The table below gives the band gaps of 8 crystals of space group R-3m, which I calculated with WC in FLEUR MaX-R8.1. The crystal structures were relaxed beforehand with LDA. I did not calculate the mean atomic mass. It follows from the chemical formula.

```
crystal     mean atomic mass (u)  band gap (eV)
NaGaF4                     28.12           4.64
NaInF4                     35.63           4.45
NaTlF4                     50.56           2.84
FeNi                       57.27           0.00
NiCu                       61.12           0.00
CdSn3Se2S2                 86.33           0.00
W2N                       127.23           0.00
SnPbTe2                   145.28           0.17
```

I find a steady decrease in band gap as one element moves down its group: NaGaF4 4.64 eV, NaInF4 4.45 eV, NaTlF4 2.84 eV. I see a general tendency for the band gap to decrease as the mean atomic mass increases. SnPbTe2 and FeNi go against this: SnPbTe2 has the higher mean atomic mass of the two (145.28 u against 57.27 u), yet its band gap is larger (0.17 eV against 0.00 eV). The 3 crystals that contain sodium have a mean band gap of 3.98 eV, against 0.03 eV for the others.